**Table of density of states near the Fermi level, band gap and volume per atom: crystals of space group Pnnm**

Calculated values of density of states near the Fermi level, band gap and volume per atom follow for 11 crystals of space group Pnnm. Method: r2SCAN. Program: unnamed code.

```
crystal  DOS within 0.2 eV of the Fermi level (states/eV per atom)  band gap (eV)  volume per atom (Å³)
VMoN2                                                         0.48           0.00                 9.310
NbMoN2                                                        0.44           0.00                10.383
HfMoN2                                                        0.43           0.00                10.946
W2C                                                           0.48           0.00                12.431
Zr2CN                                                         0.31           0.00                12.575
Pt2B                                                          0.21           0.00                13.088
Ta2C                                                          0.24           0.00                13.773
Nb2C                                                          0.40           0.00                14.007
Ag2B                                                          0.40           0.00                15.245
PtSe2                                                         0.50           0.00                21.011
Al2Sn                                                         0.44           0.00                23.736
```

Knowing the volume per atom of a crystal in this table says little about its density of states near the Fermi level. W2C (12.431 Å³) and Zr2CN (12.575 Å³) are close in volume per atom, yet their density of states near the Fermi level values, 0.48 states/eV per atom and 0.31 states/eV per atom, differ clearly.